## Calculated band gap, volume per atom and density of crystals that contain nitrogen

For 8 crystals that contain nitrogen, the band gap, volume per atom and density were calculated with Quantum ESPRESSO 7.5 at the PBE+D2 level. The results are given in the table.

| crystal | structure | band gap (eV) | volume per atom (Å³) | density (g/cm³) |
|---|---|---|---|---|
| InN | zinc blende | 0.0 | 15.5 | 6.88 |
| SrGeN2 | P4/nmm | 0.0 | 14.0 | 5.56 |
| ZnSiN2 | R3m | 0.7 | 10.6 | 4.76 |
| ScAlN2 | P4/mmm | 0.7 | 10.1 | 4.11 |
| SrTiN2 | P4/nmm | 0.8 | 14.3 | 4.73 |
| YAl3N4 | Pmmm | 1.7 | 10.2 | 4.60 |
| Al3InN4 | P-43m | 2.5 | 11.7 | 4.45 |
| BN | zinc blende | 4.5 | 5.9 | 3.50 |

Where the density is higher, the volume per atom is mostly larger too. A departure from this tendency is seen for SrGeN2 and SrTiN2. Although the density of SrGeN2 (5.56 g/cm³) is higher than that of SrTiN2 (4.73 g/cm³), its volume per atom is smaller, at 14.0 Å³ against 14.3 Å³. For the density, the mean atomic mass is divided by the volume per atom. When u and Å³ are used, a factor of 1.6605 yields the density in g/cm³. Of all entries, InN has the highest density and BN the lowest, with 6.88 g/cm³ and 3.50 g/cm³ respectively.